### Calculated band gaps of crystals that contain sodium

Calculated values of the band gaps are presented for 7 crystals that contain sodium. The calculations were carried out with the unnamed plane-wave code at the HSEsol level. The geometries used here were obtained from earlier relaxations with PBEsol. The mean atomic mass listed in the table is obtained from the composition alone and not from the calculations.

```
crystal             mean atomic mass (u)  band gap (eV)
Na2Br3 (R-3c)                      57.14          0.000
NaLiCu2Se2 (Immm)                  52.49          1.848
Na2TaNbO6 (R3)                     41.58          4.064
Na4TiP2O9 (Cmme)                   21.61          4.510
NaLiTaNbO6 (R3)                    39.98          4.612
NaLi2Sc3N3Cl3 (Cm)                 26.68          4.738
KNa2Cl3 (Immm)                     31.90          6.279
```

The largest band gap in the table belongs to KNa2Cl3 (6.279 eV), and the smallest to Na2Br3 (0.000 eV). In broad terms, the mean atomic mass tends to be lower where the band gap is larger. One exception is KNa2Cl3 relative to Na4TiP2O9. The band gap is 6.279 eV for KNa2Cl3 and 4.510 eV for Na4TiP2O9, but the mean atomic mass of KNa2Cl3, 31.90 u, is higher than the 21.61 u of Na4TiP2O9.